# Films that contain nickel: density of states near the Fermi level and maximum atomic spin moment

Values of density of states near the Fermi level and maximum atomic spin moment were computed with PBEsol in FLEUR MaX-R8.1 for 12 films that contain nickel. They are listed below. Before the calculations, the structures were relaxed using PBE.

```
crystal	crystal structure	film	DOS within 0.2 eV of the Fermi level (states/eV per atom)	max. spin moment of an atom (μB)
Al2CoNi(110)	P4/mmm	8.2 Å	0.6	0.30
FeNi(101)	P4/mmm	10.3 Å	0.9	2.82
Fe2Ni(001)	I4/mmm	16.6 Å	0.9	2.83
Ni2Au5Pd3(11-20)	–	7 Å, Ni at the surface	0.9	0.87
Ni2Cu3(111)	–	10 Å, Ni at the surface	1.0	0.42
NiCu(11-20)	R-3m	7.5 Å	1.1	0.54
NiPt2Mo(100)	–	9 Å, Ni at the surface	1.2	0.00
MnNi3Pt(100)	–	8 Å, Mn at the surface	1.2	3.76
Co2NiIr(100)	–	10 Å, Co at the surface	1.3	2.00
FeNi6(100)	C2/m	8.2 Å	1.4	2.75
Ni3Pt(111)	–	8 Å, Pt at the surface	1.7	0.79
Ni3Pd2(100)	C2/m	3.7 Å	1.9	0.92
```

The maximum atomic spin moment is largest for MnNi3Pt(100) (3.76 μB) and smallest for NiPt2Mo(100) (0.00 μB). The values show no clear connection between density of states near the Fermi level and maximum atomic spin moment. Averaged over the 3 crystals that contain iron, the maximum atomic spin moment is 2.80 μB, compared with 1.07 μB for the remaining crystals.